Mean nearest-neighbour distance and density of states near the Fermi level of films with (001) faces

For 7 films with (001) faces, the mean nearest-neighbour distance and density of states near the Fermi level were calculated with PBE using GPAW. The results are given in the table.

```
crystal        crystal structure                     film  mean nearest-neighbour distance (Å)  DOS within 0.2 eV of the Fermi level (states/eV per atom)
Ge(001)                    Pm-3m                   13.5 Å                               2.6725                                                        0.6
Mo(001)                      bcc                    4.7 Å                               2.6666                                                        2.2
TiN(001)               rock salt                   19.1 Å                               2.0890                                                        0.4
HfTaAlC3(001)                  –  10 Å, Al at the surface                               2.1749                                                        0.5
InAs(001)              rock salt                   17.3 Å                               2.8200                                                        0.6
SrSi(001)                   Cmcm                    4.1 Å                               2.7703                                                        1.4
In(001)                      fcc                   14.4 Å                               3.3367                                                        0.4
```

The density of states near the Fermi level and the mean nearest-neighbour distance show no systematic relation here.